The values of maximum zone-centre phonon frequency without LO shift, mean nearest-neighbour distance and electronic permittivity shown here for 8 crystals of two elements come from PBE calculations carried out in Quantum ESPRESSO 7.5.

| crystal | max. phonon at Γ, no LO shift (cm⁻¹) | mean nearest-neighbour distance (Å) | electronic relative permittivity |
|---|---|---|---|
| HfO2 (fluorite) | 567.78 | 2.20 | 5.1 |
| ZnF2 (Pbcn) | 476.43 | 2.03 | 2.6 |
| BaO (NiAs type) | 412.01 | 2.77 | 4.5 |
| ZnF2 (fluorite) | 343.35 | 2.20 | 2.8 |
| ScP (zinc blende) | 312.25 | 2.57 | 8.1 |
| Na2Se (antifluorite) | 169.79 | 2.97 | 3.9 |
| NaI (rock salt) | 103.59 | 3.27 | 3.3 |
| RbI (CsCl type) | 51.70 | 3.89 | 3.1 |

The table shows no clear relationship between the electronic permittivity and the mean nearest-neighbour distance. Of all the entries, ScP comes out with the highest electronic permittivity (8.1) and ZnF2 (Pbcn) with the lowest electronic permittivity (2.6).